Results: electron affinity and ionisation energy of films with (110) faces

Calculated values of electron affinity and ionisation energy are given for 9 films with (110) faces. All calculations were carried out in the unnamed plane-wave code at the PBEsol level.

```
crystal,crystal structure,film,electron affinity (eV),ionisation energy (eV)
ZnCuO2(110),–,"8 Å, Cu at the surface",4.716,4.77
BaTiS4(110),C2/c,12.7 Å,3.532,4.82
SiGe(110),zinc blende,"7.9 Å, H-capped",3.399,4.54
GaAlAs2(110),I-42d,6.0 Å,5.002,5.20
InP(110),zinc blende,16.6 Å,4.219,5.18
YScInN3(110),I4mm,7.0 Å,2.876,3.75
Hg5Te3S2(110),–,"12 Å, S at the surface",5.138,5.20
GeO2(110),C222_1,13.2 Å,6.324,7.01
Mg5Zn2O7(110),–,"10 Å, Zn at the surface",4.535,5.77
```

A broad positive relation between ionisation energy and electron affinity is observed: a higher ionisation energy mostly goes with a larger electron affinity. Compare InP(110) and ZnCuO2(110): the ionisation energy is higher for InP(110) (5.18 eV against 4.77 eV), whereas the electron affinity of InP(110) is smaller (4.219 eV against 4.716 eV). This does not follow the tendency. The ionisation energies range from 3.75 eV for YScInN3(110) to 7.01 eV for GeO2(110).